Using PBEsol as implemented in VASP, we obtain the bulk modulus, static permittivity and electronic permittivity of 11 crystals of four elements, shown in the table.

```
crystal     structure  bulk modulus (GPa)  static relative permittivity  electronic relative permittivity
YScAl2N4         C2/m                 204                            36                             8.180
Na2LiRh3O6       C2/m                 129                            19                             6.937
Na3Lu2YS6        C2/m                  51                            13                             5.470
SrMgFeH6        F-43m                  64                            20                             5.448
WMoPb2O8          I-4                  75                            24                             5.306
La2AlGaO6      P4/mmm                 202                            62                             4.897
BaSrZr2O6        Amm2                 149                            63                             4.782
YGa2InO6           R3                 177                            16                             4.569
Na3CaYSe4       P-43m                  36                             8                             4.385
Y2AlGaO6        P-6m2                 179                            19                             4.040
SiGeSnO6           P1                  29                             6                             3.082
```

The bulk modulus ranges from 29 GPa for SiGeSnO6 to 204 GPa for YScAl2N4. The bulk modulus mostly increases along with the static permittivity: a higher static permittivity usually comes with a higher bulk modulus.

Compared with YGa2InO6, SrMgFeH6 has a higher static permittivity (20 against 16) but a lower bulk modulus (64 GPa against 177 GPa), contrary to the trend. WMoPb2O8 also departs from the trend. It has the higher static permittivity (24 against 19 for Y2AlGaO6), yet its bulk modulus is lower (75 GPa against 179 GPa).

Whether each of these crystals can actually be made lies outside what these calculations show, and some exist only on paper.